Scope: 9 crystals of space group Pm that contain silicon. Quantities: lattice parameter c and formation energy. Method: HSE06, run in the unnamed code.

```
crystal,c (Å),formation energy (eV/atom)
SiGe4SnN8,8.108,-0.131
Si2Ge3SnN8,8.047,-0.326
Si3Ge2SnN8,7.970,-0.478
Si5SnN8,7.846,-0.836
HfTi2NiSi4,6.826,-0.547
ZrHfTi2Si4,6.695,-0.881
HfTi2MoSi4,6.503,-0.660
HfTi2WSi4,6.473,-0.587
MgMnCu4Si2S8,6.462,-0.816
```

The formation energy ranges from -0.881 eV/atom for ZrHfTi2Si4 to -0.131 eV/atom for SiGe4SnN8. Sorting by formation energy shows a tendency: a higher formation energy is usually paired with a larger lattice parameter c. The tendency does not hold for HfTi2WSi4 and Si5SnN8. Although HfTi2WSi4 has the higher formation energy, -0.587 eV/atom against -0.836 eV/atom, its lattice parameter c of 6.473 Å is smaller than the 7.846 Å of Si5SnN8. The comparison of MgMnCu4Si2S8 with ZrHfTi2Si4 gives another exception. The values of formation energy are -0.816 eV/atom for MgMnCu4Si2S8 and -0.881 eV/atom for ZrHfTi2Si4, and those of lattice parameter c are 6.462 Å and 6.695 Å. The formation energy of MgMnCu4Si2S8 is thus higher, while its lattice parameter c is smaller. Averaged over the 3 crystals that contain germanium, the formation energy is -0.312 eV/atom. Over the remaining crystals it is -0.721 eV/atom.